Crystals of the Cu3Au type: calculated degree of spin polarisation near the Fermi level, net spin moment per atom and Fermi velocity

Listed below are 6 crystals of the Cu3Au type together with their degree of spin polarisation near the Fermi level, net spin moment per atom and Fermi velocity, as calculated with LDA in GPAW. Before these calculations, all structures were relaxed with PBE. The mean atomic mass column needs no calculation, since it is fixed by the formula of each crystal.

\begin{tabular}{lrrrr}
\hline
crystal & degree of spin polarisation (\%) & mean atomic mass (u) & net moment per atom (μB) & mean Fermi velocity (×10⁵ m/s) \\
\hline
Fe3Ge & 66 & 60 & 1.56 & 2.23 \\
Ni3Pt & 62 & 93 & 0.58 & 2.44 \\
FePt3 & 38 & 160 & 1.05 & 2.75 \\
FeCo3 & 52 & 58 & 1.80 & 2.97 \\
MnPd3 & 1 & 94 & 1.11 & 2.98 \\
MnPt3 & 29 & 160 & 1.03 & 3.60 \\
\hline
\end{tabular}

The Fermi velocity spans a range from 2.23 ×10⁵ m/s for Fe3Ge to 3.60 ×10⁵ m/s for MnPt3. As a rule, crystals with a higher degree of spin polarisation near the Fermi level tend to have a lower Fermi velocity, though the tendency is not strict. One exception is FeCo3: its degree of spin polarisation near the Fermi level of 52 % is higher than that of FePt3 (38 %), but its Fermi velocity, 2.97 ×10⁵ m/s, is higher than the 2.75 ×10⁵ m/s of FePt3.